We calculated the volume per atom, formation energy and density of 8 crystals of space group Pm using PBE as implemented in VASP 6.6.1, and the results are collected in the following table.

<table>
<tr><th>crystal</th><th>volume per atom (Å³)</th><th>formation energy (eV/atom)</th><th>density (g/cm³)</th></tr>
<tr><td>HfTi2VO8</td><td>17.64</td><td>−2.966</td><td>3.56</td></tr>
<tr><td>Cu6AsPS8</td><td>18.17</td><td>−0.238</td><td>4.25</td></tr>
<tr><td>Si4GeSn3</td><td>26.29</td><td>0.124</td><td>4.27</td></tr>
<tr><td>AlGa2InAs4</td><td>25.12</td><td>−0.335</td><td>4.80</td></tr>
<tr><td>Al2Ga5In3Sb10</td><td>31.99</td><td>−0.134</td><td>5.10</td></tr>
<tr><td>Cd3HgSe3S</td><td>29.10</td><td>−0.510</td><td>5.75</td></tr>
<tr><td>GaInAsN</td><td>19.57</td><td>0.003</td><td>5.80</td></tr>
<tr><td>GaIn5N6</td><td>15.34</td><td>0.036</td><td>6.56</td></tr>
</table>

Among the crystals in the table, Al2Ga5In3Sb10 has the largest volume per atom (31.99 Å³), whereas GaIn5N6 has the smallest (15.34 Å³). Comparing the volume per atom with the density, we find no clear trend in this table. For any crystal, the density is the quotient of the mean atomic mass and the volume per atom. If the mass is given in u and the volume in Å³, a factor of 1.6605 converts this quotient to g/cm³.